**The electron affinity and minimum direct gap of films that contain zinc**

The table below lists the electron affinity and minimum direct gap of 6 films that contain zinc. All values were calculated with vdW-DF-cx in SIESTA 5.4.2.

| crystal | crystal structure | film | electron affinity (eV) | minimum direct gap (eV) |
|---|---|---|---|---|
| Sr2ZnCu2S2O2(100) | I4/mmm | 7.9 Å | 2.91 | 1.05 |
| CaZnF4(010) | Cmmm | 14.1 Å | 3.33 | 4.67 |
| ZnO(001) | rock salt | 19.2 Å | 3.90 | 2.33 |
| ZnWO4(010) | P2/c | 17.5 Å | 4.27 | 2.92 |
| ZnSnP2(110) | I-42d | 7.9 Å | 4.42 | 1.08 |
| InGaZnO4(11-20) | R3m | 6.6 Å | 4.81 | 1.65 |

The electron affinity is largest for InGaZnO4(11-20) (4.81 eV). It is smallest for Sr2ZnCu2S2O2(100) (2.91 eV). In these data, the electron affinity and the minimum direct gap appear unrelated.